# The volume per atom, band gap and density of states near the Fermi level of crystals that contain oxygen

This step of the workflow collects the volume per atom, band gap and density of states near the Fermi level of 8 crystals that contain oxygen, each calculated with PBE using VASP.

| crystal | volume per atom (Å³) | band gap (eV) | DOS within 0.2 eV of the Fermi level (states/eV per atom) |
|---|---|---|---|
| TiVO4 (I-4m2) | 11.351 | 0.000 | 0.548 |
| SrMnNO2 (P4/mmm) | 11.507 | 0.000 | 0.277 |
| HfVO4 (I-4m2) | 12.588 | 0.000 | 0.583 |
| Ca2LiInO4 (P4/mmm) | 13.611 | 0.000 | 0.123 |
| ZnCuPb2O4 (P4/mmm) | 16.507 | 0.000 | 0.105 |
| BaSrTa2O6 (P4/mmm) | 13.756 | 0.000 | 0.252 |
| Mg3CuO4 (Pm-3m) | 9.559 | 0.000 | 0.173 |
| SnSO (P4/nmm) | 16.851 | 0.000 | 0.502 |

For these crystals, the density of states near the Fermi level does not follow the volume per atom in any clear way. Compare TiVO4 and SrMnNO2: the volume per atom is nearly equal (11.351 Å³ and 11.507 Å³), yet the density of states near the Fermi level differs clearly (0.548 states/eV per atom and 0.277 states/eV per atom). At 16.851 Å³, the volume per atom of SnSO is the largest in this set, while Mg3CuO4 has the smallest volume per atom, 9.559 Å³.